Computed outward shift of the neighbours, defect formation energy and density of states near the Fermi level for arsenic vacancies

This entry records the outward shift of the neighbours, defect formation energy and density of states near the Fermi level of 18 arsenic vacancies. The values came from r2SCAN calculations run in the unnamed code.

```json
[
  {"crystal": "In7Sb2As5", "crystal structure": "Immm", "defect": "As vacancy (site 1 of 3), cell of 27 atoms", "mean outward shift of neighbours (Å)": 0.224, "defect formation energy (eV)": 0.1, "DOS within 0.4 eV of the Fermi level (states/eV per atom)": 0.39},
  {"crystal": "In2AsN", "crystal structure": "R3m", "defect": "As vacancy, cell of 51 atoms", "mean outward shift of neighbours (Å)": -0.201, "defect formation energy (eV)": 0.1, "DOS within 0.4 eV of the Fermi level (states/eV per atom)": 0.13},
  {"crystal": "BaPd2As2", "crystal structure": "I4/mmm", "defect": "As vacancy, cell of 24 atoms", "mean outward shift of neighbours (Å)": 0.504, "defect formation energy (eV)": 0.9, "DOS within 0.4 eV of the Fermi level (states/eV per atom)": 0.44},
  {"crystal": "Sn4As3P", "crystal structure": "Pm-3m", "defect": "As vacancy, cell of 31 atoms", "mean outward shift of neighbours (Å)": 0.009, "defect formation energy (eV)": 1.2, "DOS within 0.4 eV of the Fermi level (states/eV per atom)": 0.38},
  {"crystal": "In8As5N3", "crystal structure": "I-4m2", "defect": "As vacancy (site 1 of 2), cell of 31 atoms", "mean outward shift of neighbours (Å)": -0.098, "defect formation energy (eV)": 1.5, "DOS within 0.4 eV of the Fermi level (states/eV per atom)": 0.15},
  {"crystal": "ZnSnSbAs", "crystal structure": "R3m", "defect": "As vacancy, cell of 27 atoms", "mean outward shift of neighbours (Å)": 0.368, "defect formation energy (eV)": 1.5, "DOS within 0.4 eV of the Fermi level (states/eV per atom)": 0.14},
  {"crystal": "CsCd4As3", "crystal structure": "R-3m", "defect": "As vacancy (4-fold site), cell of 31 atoms", "mean outward shift of neighbours (Å)": -0.131, "defect formation energy (eV)": 1.7, "DOS within 0.4 eV of the Fermi level (states/eV per atom)": 0.09},
  {"crystal": "ScPd7As2", "crystal structure": "I4/mmm", "defect": "As vacancy, cell of 29 atoms", "mean outward shift of neighbours (Å)": -0.048, "defect formation energy (eV)": 1.8, "DOS within 0.4 eV of the Fermi level (states/eV per atom)": 0.34},
  {"crystal": "In4As2PN", "crystal structure": "R3m", "defect": "As vacancy (site 1 of 2), cell of 31 atoms", "mean outward shift of neighbours (Å)": -0.159, "defect formation energy (eV)": 2.0, "DOS within 0.4 eV of the Fermi level (states/eV per atom)": 0.12},
  {"crystal": "In5As4N", "crystal structure": "R3m", "defect": "As vacancy (site 3 of 4), cell of 29 atoms", "mean outward shift of neighbours (Å)": -0.192, "defect formation energy (eV)": 2.3, "DOS within 0.4 eV of the Fermi level (states/eV per atom)": 0.12},
  {"crystal": "Ga2SbAs", "crystal structure": "R3m", "defect": "As vacancy, cell of 27 atoms", "mean outward shift of neighbours (Å)": -0.656, "defect formation energy (eV)": 3.0, "DOS within 0.4 eV of the Fermi level (states/eV per atom)": 0.21},
  {"crystal": "BaHfAs2", "crystal structure": "R-3m", "defect": "As vacancy, cell of 27 atoms", "mean outward shift of neighbours (Å)": 0.289, "defect formation energy (eV)": 3.2, "DOS within 0.4 eV of the Fermi level (states/eV per atom)": 0.32},
  {"crystal": "ThSc3As4", "crystal structure": "Pm-3m", "defect": "As vacancy (next to 4 Sc and 2 Th), cell of 31 atoms", "mean outward shift of neighbours (Å)": 0.053, "defect formation energy (eV)": 3.7, "DOS within 0.4 eV of the Fermi level (states/eV per atom)": 0.35},
  {"crystal": "BaCuAs", "crystal structure": "P6_3/mmc", "defect": "As vacancy, cell of 23 atoms", "mean outward shift of neighbours (Å)": 0.335, "defect formation energy (eV)": 3.8, "DOS within 0.4 eV of the Fermi level (states/eV per atom)": 0.37},
  {"crystal": "TaNb7As2P6", "crystal structure": "Cm", "defect": "As vacancy (next to 6 Nb), cell of 31 atoms", "mean outward shift of neighbours (Å)": -0.010, "defect formation energy (eV)": 3.9, "DOS within 0.4 eV of the Fermi level (states/eV per atom)": 0.34},
  {"crystal": "Hf2AsP", "crystal structure": "P6_3/mmc", "defect": "As vacancy, cell of 31 atoms", "mean outward shift of neighbours (Å)": 0.054, "defect formation energy (eV)": 4.1, "DOS within 0.4 eV of the Fermi level (states/eV per atom)": 0.32},
  {"crystal": "Ta2AsP", "crystal structure": "Imm2", "defect": "As vacancy, cell of 35 atoms", "mean outward shift of neighbours (Å)": -0.008, "defect formation energy (eV)": 4.1, "DOS within 0.4 eV of the Fermi level (states/eV per atom)": 0.26},
  {"crystal": "Nb2AsP", "crystal structure": "Imm2", "defect": "As vacancy, +2% biaxial strain in the (001) plane, cell of 35 atoms", "mean outward shift of neighbours (Å)": 0.018, "defect formation energy (eV)": 4.3, "DOS within 0.4 eV of the Fermi level (states/eV per atom)": 0.38}
]
```

For the 5 crystals that contain indium, the mean defect formation energy came to 1.2 eV. For the remaining crystals it came to 2.9 eV. In this table, knowing the outward shift of the neighbours of a crystal said little about its defect formation energy.